For 9 crystals of three elements we tabulate the densities of states near the Fermi level. These are computed results, obtained with PW91 using GPAW. Note for reference: the atomic positions and cells were relaxed with PBEsol before these calculations were run. Unlike the other columns, the mean atomic mass is fixed by the formula and was not computed.

```
crystal,structure,DOS within 0.2 eV of the Fermi level (states/eV per atom),mean atomic mass (u)
ZrSiO,P4/nmm,0.18,45
Ni4Si3Ge,R3,0.34,49
CoPdSi2,P2_1,0.42,55
NbSiC2,R3m,0.47,36
SiPbAs2,R3m,0.47,96
TiFe3O6,R3,0.52,31
VGeSn,Fdd2,0.63,81
Fe6CoPd,Amm2,0.78,63
Fe3NiO6,R3,0.91,32
```

Knowing the density of states near the Fermi level of a crystal here tells us little about its mean atomic mass. For the density of states near the Fermi level, the extremes are Fe3NiO6 (0.91 states/eV per atom) and ZrSiO (0.18 states/eV per atom), the former being the highest and the latter the lowest. Averaged over the 5 crystals that contain silicon, the density of states near the Fermi level is 0.38 states/eV per atom. For the remaining crystals it is 0.71 states/eV per atom.